Results for crystals of space group R3m that contain phosphorus: transverse speed of sound and bulk modulus

The table below lists the transverse speed of sound and bulk modulus of 11 crystals of space group R3m that contain phosphorus, calculated with PET-OMat-S+D3(BJ) in UPET.

```
crystal,transverse speed of sound (km/s),bulk modulus (GPa)
Al2Ga2BP5,4.014,95
Al4AsP3,4.034,84
Al4As3P,3.463,76
AlGa2In2P5,3.086,75
Ga2AsP,3.054,75
Ga3In2P5,2.947,73
In2AsP,2.327,59
In4As3P,2.232,56
AlInBiP,2.144,51
Rb4CdAsP,1.390,14
Cs4CdAsP,1.288,13
```

At the two ends of the range in bulk modulus are Cs4CdAsP, with 13 GPa, and Al2Ga2BP5, with 95 GPa. As a rule, the crystals whose transverse speed of sound is higher are also those whose bulk modulus is higher. The tendency is not without exceptions.

Not every pair follows the trend, however. Al4AsP3 has a higher transverse speed of sound than Al2Ga2BP5, with 4.034 km/s compared with 4.014 km/s, but its bulk modulus of 84 GPa is lower than the 95 GPa of Al2Ga2BP5. Among the crystals in the table, 4 contain gallium. Their mean bulk modulus is 80 GPa, while that of the rest is 50 GPa.